Minimum direct gaps in a set of crystals that contain silicon

This table presents the minimum direct gaps of 14 crystals that contain silicon. The values were computed with PW91 using FLEUR MaX-R8.1. All calculations start from geometries that had been relaxed with PBE. The mean atomic mass is not a result of the calculations but follows directly from the chemical formula.

| crystal | minimum direct gap (eV) | mean atomic mass (u) |
|---|---|---|
| Cs2SiF6 (Fm-3m) | 6.9 | 45.3 |
| K2SiF6 (Fm-3m) | 7.3 | 24.5 |
| SnSiO4 (Cmmm) | 1.9 | 35.1 |
| SiSn3O8 (R-3) | 1.1 | 42.7 |
| SiGe (wurtzite) | 0.4 | 50.4 |
| CrSi2 (P6_422) | 0.5 | 36.1 |
| Si3Ge (R3m) | 1.0 | 39.2 |
| Si3Ge3N8 (R-3m) | 2.6 | 29.6 |
| Si3Sn (R3m) | 0.3 | 50.7 |
| SiGe (zinc blende) | 1.2 | 50.4 |
| Si3N4 (P6_3/m) | 4.4 | 20.0 |
| RuSi (P2_13) | 0.3 | 64.6 |
| Si5Sn (P31m) | 0.4 | 43.2 |
| SiC (P3m1) | 2.9 | 20.0 |

As a rule, those crystals whose minimum direct gap is larger have a mean atomic mass that is lower. Not every crystal fits. Cs2SiF6 has a larger minimum direct gap than SnSiO4 (6.9 eV against 1.9 eV), but a higher mean atomic mass (45.3 u against 35.1 u). Similarly, whereas SiGe (zinc blende) has a larger minimum direct gap than CrSi2 (1.2 eV and 0.5 eV respectively), the mean atomic mass of SiGe (zinc blende) is higher than that of CrSi2, with values of 50.4 u and 36.1 u.